### Density of states near the Fermi level, net spin moment per atom and surface energy of films that contain manganese

The density of states near the Fermi level, net spin moment per atom and surface energy of 14 films that contain manganese were calculated with PBEsol in SIESTA, and the results are collected in the following table.

<table>
<tr><th>crystal</th><th>crystal structure</th><th>film</th><th>DOS within 0.2 eV of the Fermi level (states/eV per atom)</th><th>net moment per atom (μB)</th><th>surface energy (J/m²)</th></tr>
<tr><td>MnFe5(100)</td><td>P2/m</td><td>4.8 Å</td><td>1.0</td><td>1.88</td><td>3.384</td></tr>
<tr><td>MnFeNi2(100)</td><td>I-4m2</td><td>5.2 Å</td><td>1.1</td><td>1.92</td><td>2.866</td></tr>
<tr><td>MnNi3(111)</td><td>Cu3Au type</td><td>8.1 Å</td><td>1.2</td><td>1.28</td><td>2.791</td></tr>
<tr><td>MnCoP(010)</td><td>Pnma</td><td>6.8 Å</td><td>0.7</td><td>0.98</td><td>2.699</td></tr>
<tr><td>MnGaCo2(110)</td><td>Heusler</td><td>4.0 Å</td><td>1.3</td><td>1.31</td><td>2.669</td></tr>
<tr><td>MnFeNiPt(11-20)</td><td>R3m</td><td>6.7 Å</td><td>1.1</td><td>1.83</td><td>2.603</td></tr>
<tr><td>MnSi(001)</td><td>P2_13</td><td>8.9 Å</td><td>0.6</td><td>0.75</td><td>2.564</td></tr>
<tr><td>YMn2GeC(100)</td><td>Cmcm</td><td>7.4 Å</td><td>0.7</td><td>0.65</td><td>2.297</td></tr>
<tr><td>MnPt3(111)</td><td>Cu3Au type</td><td>20.1 Å</td><td>0.8</td><td>1.08</td><td>2.235</td></tr>
<tr><td>YMnSi(100)</td><td>P4/nmm</td><td>9.7 Å</td><td>0.8</td><td>0.65</td><td>1.940</td></tr>
<tr><td>Mn2GaB(010)</td><td>Pmn2_1</td><td>12.9 Å</td><td>0.6</td><td>1.02</td><td>1.832</td></tr>
<tr><td>MnAu4(110)</td><td>I4/m</td><td>9.1 Å</td><td>0.4</td><td>0.87</td><td>1.707</td></tr>
<tr><td>MnPtAs(110)</td><td>half-Heusler</td><td>6.3 Å</td><td>0.4</td><td>1.34</td><td>1.383</td></tr>
<tr><td>Mn3CrTe4(10-10)</td><td>P-3m1</td><td>3.6 Å</td><td>0.7</td><td>2.00</td><td>0.655</td></tr>
</table>

A higher density of states near the Fermi level is, for most entries, accompanied by a higher surface energy. The trend does not hold for MnGaCo2(110) and MnFe5(100). Although the density of states near the Fermi level of MnGaCo2(110), 1.3 states/eV per atom, is higher than that of MnFe5(100), 1.0 states/eV per atom, the surface energy of MnGaCo2(110) (2.669 J/m²) is lower than that of MnFe5(100) (3.384 J/m²).

YMnSi(100) and MnSi(001) form another such case. With 0.8 states/eV per atom, YMnSi(100) has a higher density of states near the Fermi level than MnSi(001) with 0.6 states/eV per atom, but its surface energy is lower, at 1.940 J/m² against 2.564 J/m². Among these crystals, MnFe5(100) has the highest surface energy (3.384 J/m²) and Mn3CrTe4(10-10) the lowest surface energy (0.655 J/m²).